# Crystals of space group I-4m2: mean nearest-neighbour distance and elastic constant C12

We calculated the mean nearest-neighbour distance and elastic constant C12 of 7 crystals of space group I-4m2. The method was SevenNet-0+D3(BJ), and the program was SevenNet.

| crystal | mean nearest-neighbour distance (Å) | C12 (GPa) |
|---|---|---|
| ScTaSiGeO8 | 1.76 | 106.1 |
| ZrHfO4 | 2.08 | 97.6 |
| LaTaSi2O8 | 1.75 | 67.5 |
| CdHg4S5 | 2.56 | 41.5 |
| Be4CdSe5 | 2.27 | 31.9 |
| ZrHfS4 | 2.52 | 30.9 |
| ZrHfSe4 | 2.65 | 28.3 |

There is an inverse tendency between elastic constant C12 and mean nearest-neighbour distance. Crystals with a higher elastic constant C12 mostly show a smaller mean nearest-neighbour distance. An example against the trend is ScTaSiGeO8. Its elastic constant C12 of 106.1 GPa exceeds the 67.5 GPa of LaTaSi2O8. Its mean nearest-neighbour distance of 1.76 Å is nonetheless larger than that of LaTaSi2O8, which is 1.75 Å.